Crystals of space group Cm that contain phosphorus compared by effective hole masses

The table lists the effective hole masses of 6 crystals of space group Cm that contain phosphorus, calculated with PBEsol in CP2K 2026.2. We take the crystal structures from an earlier relaxation with PBE. Unlike the other columns, the mean atomic mass follows directly from the formula.

```
crystal       mean atomic mass (u)  hole mass (mₑ)
K4Na2Al2As3P                 42.67            2.14
K4Na2Al2AsP3                 35.35            2.11
AlGa4P5                      46.07            0.22
Al3In3As2P4                  58.26            0.18
Al3InSb2P2                   62.65            0.18
AlInSbP                      73.63            0.11
```

The effective hole mass peaks at 2.14 mₑ for K4Na2Al2As3P and bottoms out at 0.11 mₑ for AlInSbP. In most pairs of crystals, the one with the larger effective hole mass has the lower mean atomic mass. K4Na2Al2As3P and K4Na2Al2AsP3 go against this tendency: K4Na2Al2As3P has the larger effective hole mass (2.14 mₑ against 2.11 mₑ), yet its mean atomic mass is higher (42.67 u against 35.35 u).

Such calculations leave open whether all these crystals can be made, and several of them exist only as calculated structures.